## Table: density of states near the Fermi level, Fermi velocity and volume per atom of crystals of space group P-6m2 that contain germanium

The table lists 10 crystals of space group P-6m2 that contain germanium together with their density of states near the Fermi level, Fermi velocity and volume per atom. All values were calculated with PBE in VASP.

| crystal | DOS within 0.2 eV of the Fermi level (states/eV per atom) | mean Fermi velocity (×10⁵ m/s) | volume per atom (Å³) |
|---|---|---|---|
| Cr2GeP | 0.663 | 2.3 | 13.005 |
| TiMoGe2 | 0.588 | 3.6 | 16.134 |
| ZrWGe2 | 0.919 | 3.6 | 18.809 |
| ZrTiGe2 | 0.230 | 3.7 | 19.110 |
| LuGaGe | 0.296 | 6.3 | 20.059 |
| NdGaGe | 1.437 | 1.9 | 22.825 |
| SrAlGe | 0.421 | 6.0 | 25.758 |
| LaCdGe | 0.647 | 3.8 | 26.184 |
| LaInGe | 0.295 | 4.7 | 26.578 |
| BaAlGe | 0.549 | 4.5 | 28.676 |

On the whole, a higher Fermi velocity goes with a lower density of states near the Fermi level in this table. A few crystals may not follow this. SrAlGe and ZrTiGe2 go against this tendency. SrAlGe has the higher Fermi velocity of the two (6.0 ×10⁵ m/s and 3.7 ×10⁵ m/s), but its density of states near the Fermi level of 0.421 states/eV per atom is higher than that of ZrTiGe2, which is 0.230 states/eV per atom. LuGaGe has the highest Fermi velocity in the table, 6.3 ×10⁵ m/s. At the other end, NdGaGe has the lowest Fermi velocity, 1.9 ×10⁵ m/s.